Films with (100) faces: electron affinity, ionisation energy and minimum direct gap

Here are 19 films with (100) faces, each with its electron affinity, ionisation energy and minimum direct gap. The numbers come from calculations with RPBE, run in VASP. The crystal structures were relaxed beforehand with PBEsol.

```json
[
  {"crystal": "ZnCdF4(100)", "crystal structure": "Cmmm", "film": "13.9 Å", "electron affinity (eV)": 5.458, "ionisation energy (eV)": 8.2, "minimum direct gap (eV)": 2.75},
  {"crystal": "TiO2(100)", "crystal structure": "P4_2/mnm", "film": "11.5 Å", "electron affinity (eV)": 5.398, "ionisation energy (eV)": 7.5, "minimum direct gap (eV)": 2.09},
  {"crystal": "GaInO3(100)", "crystal structure": "C2/m", "film": "12.7 Å", "electron affinity (eV)": 4.541, "ionisation energy (eV)": 6.5, "minimum direct gap (eV)": 2.02},
  {"crystal": "Al5As2P3(100)", "crystal structure": "Imm2", "film": "7.9 Å", "electron affinity (eV)": 4.195, "ionisation energy (eV)": 5.5, "minimum direct gap (eV)": 1.39},
  {"crystal": "NbGaO4(100)", "crystal structure": "C2/m", "film": "17.9 Å", "electron affinity (eV)": 4.183, "ionisation energy (eV)": 7.5, "minimum direct gap (eV)": 3.48},
  {"crystal": "In2TeS(100)", "crystal structure": "Pmn2_1", "film": "4.2 Å", "electron affinity (eV)": 4.183, "ionisation energy (eV)": 5.2, "minimum direct gap (eV)": 1.24},
  {"crystal": "Nb2O5(100)", "crystal structure": "Pmmn", "film": "9.5 Å", "electron affinity (eV)": 4.082, "ionisation energy (eV)": 6.1, "minimum direct gap (eV)": 2.11},
  {"crystal": "Zn2HgSe3(100)", "crystal structure": "Imm2", "film": "8.2 Å", "electron affinity (eV)": 4.047, "ionisation energy (eV)": 5.5, "minimum direct gap (eV)": 1.42},
  {"crystal": "CdHgS2(100)", "crystal structure": "Pmn2_1", "film": "6.2 Å", "electron affinity (eV)": 4.045, "ionisation energy (eV)": 5.8, "minimum direct gap (eV)": 1.78},
  {"crystal": "Al3Ga2Sb5(100)", "crystal structure": "C2", "film": "19.4 Å", "electron affinity (eV)": 3.923, "ionisation energy (eV)": 4.5, "minimum direct gap (eV)": 0.62},
  {"crystal": "Ga3Sb2As(100)", "crystal structure": "Imm2", "film": "8.4 Å", "electron affinity (eV)": 3.781, "ionisation energy (eV)": 4.6, "minimum direct gap (eV)": 0.93},
  {"crystal": "Si5Ge(100)", "crystal structure": "I-4m2", "film": "7.8 Å, H-capped", "electron affinity (eV)": 3.421, "ionisation energy (eV)": 4.7, "minimum direct gap (eV)": 1.24},
  {"crystal": "HfO2(100)", "crystal structure": "Pca2_1", "film": "5.2 Å", "electron affinity (eV)": 3.069, "ionisation energy (eV)": 7.2, "minimum direct gap (eV)": 4.18},
  {"crystal": "SiGeSn(100)", "crystal structure": "Ima2", "film": "4.1 Å, H-capped", "electron affinity (eV)": 2.960, "ionisation energy (eV)": 4.9, "minimum direct gap (eV)": 1.90},
  {"crystal": "Sr2MgB2S6(100)", "crystal structure": "C2/m", "film": "14.5 Å", "electron affinity (eV)": 2.758, "ionisation energy (eV)": 4.4, "minimum direct gap (eV)": 1.61},
  {"crystal": "ZrSiO4(100)", "crystal structure": "I-4m2", "film": "5.6 Å", "electron affinity (eV)": 2.429, "ionisation energy (eV)": 5.7, "minimum direct gap (eV)": 3.34},
  {"crystal": "BaCa2As2(100)", "crystal structure": "Cmc2_1", "film": "9.3 Å", "electron affinity (eV)": 2.388, "ionisation energy (eV)": 2.9, "minimum direct gap (eV)": 0.55},
  {"crystal": "YScO3(100)", "crystal structure": "C2/m", "film": "5.8 Å", "electron affinity (eV)": 1.854, "ionisation energy (eV)": 5.5, "minimum direct gap (eV)": 3.66},
  {"crystal": "BaIF(100)", "crystal structure": "P4/nmm", "film": "11.5 Å", "electron affinity (eV)": 1.487, "ionisation energy (eV)": 5.0, "minimum direct gap (eV)": 3.55}
]
```

The minimum direct gap and the ionisation energy mostly move together. A larger minimum direct gap usually comes with a higher ionisation energy. The tendency does not hold for YScO3(100) and TiO2(100). Of the two, YScO3(100) has the larger minimum direct gap, at 3.66 eV compared with 2.09 eV. But its ionisation energy of 5.5 eV is lower than the 7.5 eV of TiO2(100). On average, the minimum direct gap is 2.98 eV for the 7 crystals that contain oxygen. For the rest, it is 1.58 eV. Of all the crystals here, HfO2(100) has the largest minimum direct gap, at 4.18 eV. BaCa2As2(100) has the smallest, at 0.55 eV.